Computed maximum zone-centre phonon frequency without LO shift, minimum optical phonon frequency and Young's modulus of crystals that contain cadmium

We compute the maximum zone-centre phonon frequency without LO shift, minimum optical phonon frequency and Young's modulus of 11 crystals that contain cadmium with Stillinger-Weber, using LAMMPS 22 Jul 2025, and collect the results in the table.

\begin{tabular}{lrrrr}
\hline
crystal & structure & max. phonon at Γ, no LO shift (cm⁻¹) & min. optical phonon at Γ (cm⁻¹) & Young's modulus (GPa) \\
\hline
CdHg4S5 & P3m1 & 368.77 & 17.89 & 72 \\
CdHg4Te4Se & R3m & 201.15 & 23.51 & 43 \\
Zn7CdTe2S6 & P3m1 & 446.31 & 30.02 & 99 \\
Zn2CdHgTe4 & R3m & 268.29 & 30.80 & 50 \\
Zn4CdTe4Se & R3m & 299.53 & 34.49 & 58 \\
Cd5HgSe2S4 & P3m1 & 373.56 & 35.39 & 87 \\
Zn2Cd3HgTe6 & Cm & 259.27 & 44.71 & 51 \\
Cd8Te7Se & Pmm2 & 229.83 & 49.91 & 54 \\
ZnCdHgS3 & Imm2 & 442.18 & 66.54 & 75 \\
Zn2CdHgTe4 & I-4 & 264.13 & 68.68 & 49 \\
Zn3CdSeS3 & Amm2 & 449.06 & 88.74 & 95 \\
\hline
\end{tabular}

Crystals with a higher Young's modulus mostly have a higher maximum zone-centre phonon frequency without LO shift as well. Cd8Te7Se and Zn2CdHgTe4 (R3m) run against this tendency: Cd8Te7Se has the higher Young's modulus of the two (54 GPa against 50 GPa), yet its maximum zone-centre phonon frequency without LO shift, 229.83 cm⁻¹, is lower than that of Zn2CdHgTe4 (R3m), 268.29 cm⁻¹. The Young's modulus reaches its maximum for Zn7CdTe2S6 (99 GPa) and its minimum for CdHg4Te4Se (43 GPa).